The following table contains the Poisson's ratio and shear modulus of 8 crystals of space group Fm-3m. These values were obtained by calculation with PBEsol, run in the unnamed code.

```
crystal,Poisson's ratio,shear modulus (GPa)
Ba3Sr,0.24,6.13
Cs2GePbCl6,0.31,12.26
CaMnF6,0.33,24.76
LiAg7,0.34,36.54
AlAg7,0.35,40.85
Ca6SiBiN2,0.20,46.38
Cu7Pd,0.34,64.19
Sr2HfPbO6,0.29,71.63
```

The values did not reveal any clear connection between the shear modulus and the Poisson's ratio. Of the crystals in the table, AlAg7 had the highest Poisson's ratio, at 0.35, and Ca6SiBiN2 the lowest, at 0.20.